Crystals of space group I-42d that contain tellurium: Young's modulus, elastic constant C12 and lattice parameter c

Below are the Young's modulus, elastic constant C12 and lattice parameter c of 12 crystals of space group I-42d that contain tellurium. They were calculated with UPET, using PET-OMat-S.

| crystal | Young's modulus (GPa) | C12 (GPa) | c (Å) |
|---|---|---|---|
| Zn2TeSe | 60.8 | 38 | 11.904 |
| AlCuTe2 | 56.0 | 41 | 12.066 |
| Ga2SnTe | 48.5 | 28 | 12.741 |
| In2GeTe | 47.3 | 27 | 13.084 |
| AlAgTe2 | 43.1 | 36 | 12.221 |
| LiGaTe2 | 36.5 | 19 | 12.012 |
| Tl2GeTe | 35.7 | 23 | 13.498 |
| LiAlTe2 | 34.6 | 19 | 11.977 |
| MgHgTe2 | 33.0 | 30 | 13.250 |
| LiInTe2 | 23.4 | 18 | 12.742 |
| Sc2GeTe | 14.2 | 42 | 13.106 |
| Lu2GeTe | 9.9 | 37 | 13.528 |

At 42 GPa, Sc2GeTe showed the highest elastic constant C12 of the table. LiInTe2 showed the lowest elastic constant C12, at 18 GPa. The elastic constant C12 showed no clear dependence on Young's modulus across the table. The 3 crystals that contain lithium had a mean elastic constant C12 of 19 GPa, the others one of 34 GPa.